## Computed minimum direct gaps for crystals of four elements

Using PBE+U in VASP 6.6.1, we calculated the minimum direct gaps of 10 crystals of four elements, and the results are listed below. The structures used here had been relaxed beforehand with a different method, PBEsol. The column for mean atomic mass is taken from the formula of each crystal, not from the calculations.

| crystal | mean atomic mass (u) | minimum direct gap (eV) |
|---|---|---|
| MgCu2SnTe4 (I-4) | 97.6 | 0.196 |
| Mg2HfTiO6 (P4/mmm) | 37.1 | 1.180 |
| CaMgSc4Se8 (F-43m) | 62.6 | 1.484 |
| Li12Ga4SO11 (Amm2) | 20.4 | 1.911 |
| ScZnInO4 (R3m) | 41.3 | 2.232 |
| KScTi2O6 (I-42m) | 27.6 | 2.540 |
| Cs2CuBiCl6 (Fm-3m) | 75.1 | 2.560 |
| La2ScAlO6 (P4/mmm) | 44.6 | 2.958 |
| BaSrZr2O6 (Amm2) | 50.3 | 3.566 |
| BaSrHf2O6 (Amm2) | 67.8 | 3.945 |

The table spans minimum direct gap values from 0.196 eV for MgCu2SnTe4 up to 3.945 eV for BaSrHf2O6. No clear pattern connects minimum direct gap with mean atomic mass across the table. The 3 crystals that contain magnesium have a mean minimum direct gap of 0.953 eV. The rest average 2.816 eV. KScTi2O6 and Cs2CuBiCl6 have nearly the same minimum direct gap (2.540 eV and 2.560 eV), but their mean atomic mass differs clearly: 27.6 u against 75.1 u.